### Minimum optical phonon frequency, density and elastic constant C33 computed for a set of crystals of space group P4/mmm

We calculated the minimum optical phonon frequency, density and elastic constant C33 of 8 crystals of space group P4/mmm with MACE-MPA-0+D3(BJ). The runs were done in MACE 0.3.16. The table below collects the results.

```
crystal    min. optical phonon at Γ (cm⁻¹)  density (g/cm³)  C33 (GPa)
LaLuAl2O6                              -98            7.515        368
CsZr2BiO6                             -162            6.956        325
Ba2YNbO6                              -236            5.937        250
BaSrSeO                               -142            4.966        102
CsBaBr2Cl                              -37            3.292         47
K4NiPtH4                                32            3.507         34
K2CaH2Br2                               42            2.423         25
K2SrH2Br2                               32            2.465          6
```

In most cases, the crystals with a higher density have a lower minimum optical phonon frequency. Compare LaLuAl2O6 with Ba2YNbO6. The density is higher for LaLuAl2O6 (7.515 g/cm³ against 5.937 g/cm³). The minimum optical phonon frequency is higher for LaLuAl2O6 (-98 cm⁻¹ against -236 cm⁻¹). For the 4 crystals that contain oxygen, the minimum optical phonon frequency averages -160 cm⁻¹. For the others, it averages 17 cm⁻¹. A negative phonon frequency in this table corresponds to an imaginary mode. This result implies that the crystal is not stable in the given structure.